## The density of states near the Fermi level and work function of films with (001) faces

The following table presents calculated values of the density of states near the Fermi level and work function for 9 films with (001) faces. The calculations were performed in CP2K 2026.2 with LDA. The calculations were performed on crystal structures that had first been relaxed with PBEsol.

| crystal | crystal structure | film | DOS within 0.2 eV of the Fermi level (states/eV per atom) | work function (eV) |
|---|---|---|---|---|
| Co3Se4(001) | C2/m | 10.6 Å | 0.93 | 5.0 |
| FeB4(001) | Pnnm | 9.0 Å | 0.27 | 5.6 |
| ZnAl2(001) | Immm | 8.5 Å | 0.36 | 3.9 |
| CoCu2(001) | I4/mmm | 5.5 Å | 0.93 | 5.1 |
| Ni(001) | fcc | 6.9 Å | 1.79 | 5.1 |
| ZrN(001) | rock salt | 11.4 Å | 0.34 | 2.7 |
| Cu2AgSn(001) | Cmcm | 8.8 Å | 0.29 | 4.8 |
| TiSe(001) | Pnma | 12.3 Å | 1.11 | 4.2 |
| Al3Ag(001) | C2/m | 9.6 Å | 0.36 | 4.3 |

Of the crystals in the table, FeB4(001) has the largest work function (5.6 eV) and ZrN(001) the smallest (2.7 eV). The work function does not appear to follow the density of states near the Fermi level in any consistent way across this set of crystals.